For this exercise I calculated the density, volume per atom and band gap of 16 crystals that contain sulfur with r2SCAN, running the unnamed code, and collected the results in the table below. Unlike the other columns, the mean atomic mass needs no calculation beyond the formula.

```
crystal    structure  density (g/cm³)  mean atomic mass (u)  volume per atom (Å³)  band gap (eV)
Na3SBr         Pm-3m             2.12                    36                  28.4           3.11
GeS             Cmcm             4.21                    52                  20.6           0.94
CdS        CsCl type             6.18                    72                  19.4           0.00
BaS         P6_3/mmc             3.51                    85                  40.0           2.90
GeS2        P4_2/nmc             3.28                    46                  23.1           1.53
ZrS        rock salt             5.74                    62                  17.8           0.00
SbS             R-3m             5.60                    77                  22.8           0.00
GaS         P6_3/mmc             3.75                    51                  22.5           2.12
BaS      zinc blende             3.23                    85                  43.6           3.07
Ba2SO         P4/mmm             4.78                    81                  28.0           1.96
SrCuS2        P4/nmm             4.23                    54                  21.1           0.00
SiS3      Cu3Au type             3.10                    31                  16.7           0.00
Zr3S          P6_322             5.82                    76                  21.8           0.00
TeS2            Pnnm             4.24                    64                  25.0           0.00
ZnS         P6_3/mmc             4.08                    49                  19.9           1.95
CaPb3S4        Pm-3m             6.31                    99                  26.0           0.68
```

With volume per atom values of 22.8 Å³ and 22.5 Å³, SbS and GaS are hard to tell apart by volume per atom. Their band gap separates them clearly, 0.00 eV against 2.12 eV. On the whole, band gap rises with volume per atom in this table, though not in every case. There are exceptions, such as TeS2 and ZnS: TeS2 has the larger volume per atom (25.0 Å³ against 19.9 Å³), yet its band gap is smaller (0.00 eV against 1.95 eV).